**Crystals that contain indium: density, maximum atomic spin moment and mean nearest-neighbour distance**

This table contains 13 crystals that contain indium together with their density, maximum atomic spin moment and mean nearest-neighbour distance, each calculated with PBEsol as implemented in VASP 6.6.1.

| crystal | structure | density (g/cm³) | max. spin moment of an atom (μB) | mean nearest-neighbour distance (Å) |
|---|---|---|---|---|
| In2Co3Ni | Amm2 | 9.60 | 1.438 | 2.52 |
| InNi9Sn2 | P-6m2 | 8.96 | 0.654 | 2.45 |
| In2Fe3 | R-3m | 8.65 | 2.032 | 2.53 |
| Zr2InFeCo | Cmmm | 8.18 | 1.531 | 2.55 |
| Mn6GaInC2 | R-3m | 8.07 | 1.483 | 2.06 |
| LiMn6In3Sb3 | P-6m2 | 7.96 | 2.307 | 2.64 |
| EuInCdSb2 | P3m1 | 7.09 | 6.591 | 2.99 |
| In2CuSnO6 | P-6m2 | 6.74 | 0.546 | 2.01 |
| GaInCuO4 | R3m | 6.39 | 0.615 | 1.97 |
| AlInCu2Sn2O8 | C2/m | 6.31 | 0.205 | 1.99 |
| EuIn2Ge2 | P4mm | 6.24 | 6.576 | 2.84 |
| InCuSn2O6 | Pmm2 | 6.12 | 0.169 | 2.01 |
| SrMnIn2 | P4/nmm | 5.64 | 3.546 | 2.95 |

Crystals with a larger maximum atomic spin moment tend to have a larger mean nearest-neighbour distance, although not without exception. Although the maximum atomic spin moment of GaInCuO4 (0.615 μB) is larger than that of InCuSn2O6 (0.169 μB), the mean nearest-neighbour distance of GaInCuO4 (1.97 Å) is smaller than that of InCuSn2O6 (2.01 Å).